The maximum atomic spin moments of crystals that contain gallium from calculation

For 11 crystals that contain gallium I computed the maximum atomic spin moments with r2SCAN+rVV10. The calculations were carried out in VASP 6.6.1, and the table summarizes the results. The crystal structures were relaxed beforehand with PBE. The mean atomic mass column requires no calculation, as it is determined by the formula of each crystal.

```
crystal      structure  mean atomic mass (u)  max. spin moment of an atom (μB)
Mn2Al2GaPb        P4mm                  73.5                               3.2
GaNi3       Cu3Au type                  61.5                               0.4
GaFe6Bi          P-6m2                  76.7                               2.7
GaNi6Ge         P4/mmm                  61.8                               0.3
Eu3GaO           Pm-3m                 108.3                               6.5
Cr6GaBi          P-6m2                  73.8                               1.0
Mn2Al2GaGe        P4mm                  51.0                               2.4
MnGa             P2_13                  62.3                               3.3
Mn2Al2GaSi        P4mm                  43.6                               2.3
GaCuF4            R-3m                  34.9                               0.1
Mn6GaBi          P-6m2                  76.0                               3.3
```

On the whole, the mean atomic mass rises with the maximum atomic spin moment: where the maximum atomic spin moment is larger, the mean atomic mass is mostly higher too. The trend breaks down for Mn2Al2GaSi relative to GaNi6Ge. Its maximum atomic spin moment is larger, at 2.3 μB against 0.3 μB, but its mean atomic mass is lower, at 43.6 u against 61.8 u. A further exception is found for MnGa and GaFe6Bi: MnGa has the larger maximum atomic spin moment (3.3 μB against 2.7 μB), yet its mean atomic mass of 62.3 u is lower than the 76.7 u of GaFe6Bi.